For 8 crystals that contain gold, the density, elastic constant C12 and mean nearest-neighbour distance were computed with r2SCAN+rVV10 in VASP, and the results appear in the table. Unlike the other columns, the mean atomic mass required no calculation beyond the formula.

| crystal | density (g/cm³) | C12 (GPa) | mean nearest-neighbour distance (Å) | mean atomic mass (u) |
|---|---|---|---|---|
| Au3Pd (P-6m2) | 17.28 | 165.80 | 2.84 | 174 |
| InAuO2 (R-3m) | 9.73 | 88.11 | 2.08 | 86 |
| Nb3Au (Pm-3n) | 11.06 | 112.55 | 2.69 | 119 |
| RbAu (CsCl type) | 7.11 | 14.33 | 3.50 | 141 |
| Al2AuPd (Heusler) | 9.95 | 153.25 | 2.69 | 89 |
| CsAu (CsCl type) | 7.36 | 12.90 | 3.64 | 165 |
| Au4BrN (P-43m) | 10.88 | 74.75 | 2.07 | 147 |
| MgAu (CsCl type) | 10.64 | 86.27 | 2.82 | 111 |

Where the elastic constant C12 was higher, the density was usually higher too. One exception was InAuO2 compared with Au4BrN. Its elastic constant C12 was higher, at 88.11 GPa versus 74.75 GPa, but its density, at 9.73 g/cm³, was lower than the 10.88 g/cm³ of Au4BrN.